### Young's modulus and transverse speed of sound of crystals of space group R3m

Calculations with PBE in SIESTA gave the Young's modulus and transverse speed of sound of the 10 crystals of space group R3m listed here.

\begin{tabular}{lrr}
\hline
crystal & Young's modulus (GPa) & transverse speed of sound (km/s) \\
\hline
CuAgBr2 & 13.7 & 0.978 \\
GaAuSe2 & 26.6 & 1.203 \\
Li2Ag & 29.5 & 1.687 \\
CdHgS2 & 44.4 & 1.674 \\
VNiF & 70.7 & 2.051 \\
ZnCdO2 & 74.1 & 2.083 \\
AlInAs2 & 80.8 & 2.655 \\
AlInP2 & 95.7 & 3.262 \\
MgGeN2 & 167.9 & 3.995 \\
ZnGeN2 & 183.3 & 3.521 \\
\hline
\end{tabular}

- No crystal in the table exceeded MgGeN2 in transverse speed of sound, which came to 3.995 km/s, and none fell below CuAgBr2, at 0.978 km/s.
- The crystals with the higher Young's modulus generally also had the higher transverse speed of sound.
- Not every crystal followed this tendency. CdHgS2, with a Young's modulus of 44.4 GPa, had a higher Young's modulus than Li2Ag (29.5 GPa), yet its transverse speed of sound of 1.674 km/s was lower than the 1.687 km/s of Li2Ag.